# Results for crystals that contain copper: maximum zone-centre phonon frequency without LO shift and net spin moment per atom

Using PBE in VASP, we calculate the maximum zone-centre phonon frequency without LO shift and net spin moment per atom for each of 8 crystals that contain copper. The table shows the values.

```
crystal,structure,"max. phonon at Γ, no LO shift (cm⁻¹)",net moment per atom (μB)
FeCu2H6,Fm-3m,1888.3,0.151
Ti2CoCu,P4/mmm,274.9,0.107
TiCu,Pmma,263.9,0.189
CoCu,NiAs type,259.2,0.782
FeCu3,Cu3Au type,241.3,0.654
MnCu3,Cu3Au type,235.8,1.004
CoCu2,P-3m1,235.7,0.517
MnCuSb,half-Heusler,188.1,1.449
```

Of all entries, FeCu2H6 shows the highest maximum zone-centre phonon frequency without LO shift (1888.3 cm⁻¹) and MnCuSb the lowest maximum zone-centre phonon frequency without LO shift (188.1 cm⁻¹). In most cases, a higher maximum zone-centre phonon frequency without LO shift goes with a smaller net spin moment per atom. CoCu and CoCu2 go against this tendency: CoCu has the higher maximum zone-centre phonon frequency without LO shift (259.2 cm⁻¹ against 235.7 cm⁻¹), yet its net spin moment per atom is larger, 0.782 μB against 0.517 μB. A close match in maximum zone-centre phonon frequency without LO shift (263.9 cm⁻¹ for TiCu, 259.2 cm⁻¹ for CoCu) does not carry over to the net spin moment per atom, which is 0.189 μB for TiCu and 0.782 μB for CoCu.